Crystals of space group Pmm2 that contain chlorine and their calculated lattice parameter a, lattice parameter b, density and formation energy

Calculated values of the lattice parameter a, lattice parameter b, density and formation energy are reported for 6 crystals of space group Pmm2 that contain chlorine. UPET 0.3.1 was used throughout, with PET-OMat-S as the method.

| crystal | a (Å) | b (Å) | density (g/cm³) | formation energy (eV/atom) |
|---|---|---|---|---|
| SrCdPCl | 4.84 | 5.14 | 4.1 | -1.0447 |
| CsSnIBrCl | 5.89 | 6.05 | 3.8 | -1.3366 |
| CaCdPCl | 4.43 | 5.16 | 3.7 | -1.0523 |
| MgCdPCl | 4.38 | 4.40 | 3.1 | -0.7935 |
| CaMgAsCl | 4.34 | 5.27 | 2.9 | -1.3053 |
| Li2AsH2Cl | 3.75 | 4.27 | 2.1 | -0.6698 |

Without exception, the order of the crystals in formation energy is inverted with respect to their order in lattice parameter b. The series MgCdPCl 4.40 Å, CaCdPCl 5.16 Å, SrCdPCl 5.14 Å differs by a single element taken from successive rows of one group, and the lattice parameter b does not change in a single direction. Among the crystals considered, CsSnIBrCl has the largest lattice parameter b, at 6.05 Å, while the smallest lattice parameter b, 4.27 Å, is obtained for Li2AsH2Cl.